Each of the 10 crystals that contain magnesium in this table has its effective hole mass, density, refractive index and volume per atom given, calculated with PBEsol in Quantum ESPRESSO.

```
crystal,structure,hole mass (mₑ),density (g/cm³),long-wavelength refractive index,volume per atom (Å³)
MgZn3Se4,P3m1,0.30,4.80,2.6,23.2
MgTe,zinc blende,0.40,3.78,2.4,33.4
Mg3Te2Se,P3m1,0.52,3.65,2.3,30.8
MgZnSe2,P-4m2,0.34,4.26,2.4,24.2
MgBe2N2,P-3m1,0.75,3.08,2.2,7.6
MgSe2,Pa-3,0.71,4.57,2.8,22.1
MgZn5Te6,Pmm2,0.21,5.37,2.9,28.8
CsKMgTe2,P-4m2,1.18,3.70,2.2,40.5
Mg3BiH3,Pm-3m,0.54,3.20,2.8,21.1
Mg3P2,P-3m1,0.29,2.33,3.1,19.2
```

Crystals with a higher refractive index mostly have a smaller effective hole mass. MgSe2 and MgTe go against this. MgSe2 has the higher refractive index, 2.8 to 2.4, while its effective hole mass of 0.71 mₑ is larger than the 0.40 mₑ of MgTe. Mg3BiH3 against MgZnSe2 is another exception. Mg3BiH3 has the higher refractive index, 2.8 against 2.4, yet its effective hole mass is larger: 0.54 mₑ against 0.34 mₑ.